### Overview of ionisation energy, minimum direct gap and mean nearest-neighbour distance for films with (110) faces

The table below lists the ionisation energy, minimum direct gap and mean nearest-neighbour distance of 14 films with (110) faces, all calculated with PBE in GPAW 26.7.0.

```
crystal        crystal structure                     film  ionisation energy (eV)  minimum direct gap (eV)  mean nearest-neighbour distance (Å)
Cs2GeF6(110)               Fm-3m                    9.7 Å                    8.04                    5.810                               2.1316
GaSb(110)                      –  11 Å, Sb at the surface                    4.52                    0.660                               2.6751
Ga2SbAs(110)                   –   8 Å, Sb at the surface                    4.29                    0.795                               2.4976
BaSrO2(110)               P4/mmm                    5.4 Å                    2.86                    1.639                               2.4772
CsKSnCl6(110)              F-43m                   11.1 Å                    7.24                    2.675                               2.6963
Cd2SeS(110)                    –    9 Å, S at the surface                    5.85                    1.343                               2.5470
CdSe(110)                      –   9 Å, Se at the surface                    5.72                    1.348                               2.6224
ScAuSn(110)         half-Heusler                    4.6 Å                    4.13                    0.428                               2.7287
HfGeTe4(110)              Cmc2_1                    7.7 Å                    4.77                    0.499                               2.7301
GaAs(110)            zinc blende                   22.4 Å                    4.90                    0.582                               2.4885
Li2S(110)           antifluorite                    6.1 Å                    5.31                    3.336                               2.4159
NaCl(110)              rock salt                   16.1 Å                    6.28                    4.330                               2.7849
RbKAu2(110)              Heusler                    5.8 Å                    3.48                    1.118                               3.3676
AlP(110)             zinc blende                   15.5 Å                    5.72                    1.672                               2.3657
```

On the whole, the ionisation energy and the minimum direct gap go up together: a higher ionisation energy tends to come with a larger minimum direct gap. The trend breaks for GaAs(110) and BaSrO2(110). GaAs(110) has an ionisation energy of 4.90 eV and BaSrO2(110) one of 2.86 eV, yet the minimum direct gap is 0.582 eV for GaAs(110) and 1.639 eV for BaSrO2(110), so smaller for GaAs(110). The mean minimum direct gap is 0.679 eV for the 3 crystals that contain gallium and 2.200 eV for all other crystals in the table.